## Calculated mean nearest-neighbour distance, formation energy and density of states near the Fermi level of crystals that contain molybdenum

In the table I have put together the mean nearest-neighbour distance, formation energy and density of states near the Fermi level of 17 crystals that contain molybdenum. I calculated every value myself in Quantum ESPRESSO at the LDA level.

```
crystal,mean nearest-neighbour distance (Å),formation energy (eV/atom),DOS within 0.2 eV of the Fermi level (states/eV per atom)
WMoSi4 (C2/m),2.57,-0.51,0.083
RuMoSi (half-Heusler),2.48,-0.24,0.174
Sr2TiMoO6 (P4/mmm),2.09,-3.22,0.241
MoO2 (P4_2/mnm),1.94,-2.31,0.293
TiMo3CN3 (P3m1),2.13,-1.00,0.298
NiMo2B2 (Immm),2.06,-0.54,0.365
ReMoP2 (P-3m1),2.41,-0.44,0.444
WMoSiC (Pmm2),2.26,-0.02,0.450
CrWMo2N4 (P-3m1),2.10,-0.79,0.468
WMoN2 (Pmm2),2.15,-0.65,0.497
TaNbWMo3 (Cmm2),2.71,-0.08,0.508
HfMoSi (P3m1),2.51,-0.12,0.516
Mo2N (P-31m),2.05,-0.59,0.590
TaCuWMo3 (R3m),2.64,0.18,0.708
Ti2RuMo (P4/mmm),2.64,-0.44,0.768
Rh5Mo (Cm),2.63,-0.14,1.068
TiMo (Cmme),2.62,-0.04,1.371
```

At the top of the range for formation energy is TaCuWMo3 with 0.18 eV/atom, and at the bottom is Sr2TiMoO6 with -3.22 eV/atom. In general I found that a higher formation energy goes together with a larger mean nearest-neighbour distance, but not in every case. An example that breaks the pattern is WMoSiC compared with Ti2RuMo. Its formation energy (-0.02 eV/atom) is higher than that of Ti2RuMo (-0.44 eV/atom), and still its mean nearest-neighbour distance (2.26 Å) is smaller than the 2.64 Å of Ti2RuMo.